The table lists 11 films that contain cadmium with their electron affinity, ionisation energy and band gap. All values were calculated with r2SCAN+D3(BJ) in VASP 6.6.1. The structures used here come from an earlier relaxation with PBEsol.

```
crystal	crystal structure	film	electron affinity (eV)	ionisation energy (eV)	band gap (eV)
CdSe(11-20)	wurtzite	10.8 Å	4.176	6.05	1.87
Cd2HgSeS2(11-20)	P3m1	8.4 Å	4.369	5.95	1.58
CdO(110)	zinc blende	10.7 Å	5.280	5.94	0.66
CdHgTeS(11-20)	P3m1	6.6 Å	4.098	5.76	1.66
CdCN2(110)	I-42d	3.4 Å	2.687	5.57	2.88
Cd2PCl(11-20)	–	9 Å, P at the surface	4.270	5.50	1.23
Cd4AsPCl2(11-20)	–	9 Å, As at the surface	4.203	5.38	1.18
Cd4SbPCl2(11-20)	–	9 Å, Sb at the surface	4.142	5.22	1.08
Cd4BiPCl2(11-20)	–	9 Å, Bi at the surface	3.922	4.92	0.99
Mg2ZnCdO4(001)	–	12 Å, Cd at the surface	3.653	4.41	0.76
Be2Cd3TeS4(100)	I-4m2	5.8 Å	4.033	4.22	0.18
```

The band gap is largest for CdCN2(110) (2.88 eV) and smallest for Be2Cd3TeS4(100) (0.18 eV). The table shows a trend. When the band gap is larger, the ionisation energy is mostly higher too. CdO(110) and Cd4AsPCl2(11-20) are a counterexample. With 1.18 eV against 0.66 eV, Cd4AsPCl2(11-20) has the larger band gap. But its ionisation energy is lower: 5.38 eV, against 5.94 eV for CdO(110). CdCN2(110) and Cd2HgSeS2(11-20) also break the trend. The band gap of CdCN2(110) is larger, at 2.88 eV against 1.58 eV. But the ionisation energy of CdCN2(110) is lower, at 5.57 eV against 5.95 eV.